Below are band gap, volume per atom and density of 9 crystals that contain oxygen. We calculated them with the unnamed code at the r2SCAN+D4 level. The column for mean atomic mass comes from the formula alone.

| crystal | band gap (eV) | volume per atom (Å³) | density (g/cm³) | mean atomic mass (u) |
|---|---|---|---|---|
| V2O5 (C2/c) | 1.65 | 10.1 | 4.27 | 25.98 |
| HfO2 (fluorite) | 4.32 | 10.7 | 10.86 | 70.16 |
| TiO2 (I4_1/amd) | 2.53 | 11.3 | 3.90 | 26.62 |
| Cu2O (Pn-3m) | 0.82 | 12.6 | 6.27 | 47.70 |
| CeO2 (fluorite) | 2.22 | 13.3 | 7.16 | 57.37 |
| Nb2O5 (C2/m) | 2.72 | 13.9 | 4.52 | 37.97 |
| BaZrO3 (cubic perovskite) | 3.75 | 14.8 | 6.21 | 55.31 |
| TeO2 (P2_12_12_1) | 3.55 | 15.4 | 5.75 | 53.20 |
| Ag2O (Pn-3m) | 0.26 | 17.7 | 7.24 | 77.25 |

A higher density mostly goes with a higher mean atomic mass here. V2O5 and TiO2 go against this tendency. V2O5 has the higher density (4.27 g/cm³ against 3.90 g/cm³), but its mean atomic mass is lower (25.98 u against 26.62 u). Why is TiO2 less dense than V2O5 when its atoms are heavier? Its atoms take up more room. The volume per atom is 11.3 Å³ for TiO2 and 10.1 Å³ for V2O5. Since density is mass over volume per atom, that is the full explanation.